### Calculated density and volume per atom for crystals that contain aluminium

Calculated with PBE in VASP: density and volume per atom of 8 crystals that contain aluminium. Unlike the other columns, the mean atomic mass needs no calculation. The formula fixes it.

| crystal | density (g/cm³) | volume per atom (Å³) | mean atomic mass (u) |
|---|---|---|---|
| Al3Ga2Sb5 (P1) | 4.6 | 30.20 | 82.9 |
| SrAl5 (F-43m) | 2.9 | 21.16 | 37.1 |
| Al3B2Sb (P4/mmm) | 3.0 | 20.90 | 37.4 |
| Al2BAs3 (R-3m) | 4.6 | 17.60 | 48.3 |
| AlRu5 (P4/mmm) | 10.6 | 13.87 | 88.7 |
| Y3AlN4 (Fmm2) | 5.2 | 13.84 | 43.7 |
| TiAl4Ni3 (P4/mmm) | 5.2 | 13.13 | 41.5 |
| Ta2AlN3 (P6/mmm) | 9.8 | 12.23 | 71.8 |

10.6 g/cm³ for AlRu5 is the highest density listed. The lowest is 2.9 g/cm³, for SrAl5. Mostly, the volume per atom is smaller in crystals whose density is higher. AlRu5 and TiAl4Ni3 go against this. AlRu5 has the higher density (10.6 g/cm³ against 5.2 g/cm³), yet its volume per atom is larger: 13.87 Å³ against 13.13 Å³. The larger volume per atom of AlRu5 would lower its density, but its atoms are heavier: 88.7 u on average, versus 41.5 u for TiAl4Ni3. Since density is mean atomic mass over volume per atom, this is what makes AlRu5 the denser crystal.